### Table of volume per atom and c-axis lattice thermal conductivity at 300 K for crystals of space group I-4m2

We calculated volume per atom and c-axis lattice thermal conductivity at 300 K for 10 crystals of space group I-4m2. The method was PET-OMat-S. The program was UPET. The results are listed below.

```
crystal,volume per atom (Å³),c-axis lattice thermal conductivity at 300 K (W/(m K))
AlB2N3,7.38,111
Al2BAs3,20.19,30
Ga3AsP2,21.80,26
Al3SbP2,23.67,16
Al2In3As5,27.03,8
MgCd2S3,25.09,8
Ga3In5Sb8,34.07,8
MgCd2Se3,28.87,5
Zn2CdTe3,31.69,5
In3BiP2,30.60,3
```

A higher c-axis lattice thermal conductivity at 300 K tends to go with a smaller volume per atom. Ga3In5Sb8 and MgCd2Se3 run against this tendency. The c-axis lattice thermal conductivity at 300 K of Ga3In5Sb8 is higher, at 8 W/(m K) against 5 W/(m K). Yet its volume per atom is larger, at 34.07 Å³ against 28.87 Å³. The 4 crystals that contain aluminium have a mean volume per atom of 19.57 Å³. The others have a mean of 28.69 Å³. The volume per atom ranges from 7.38 Å³ for AlB2N3 to 34.07 Å³ for Ga3In5Sb8.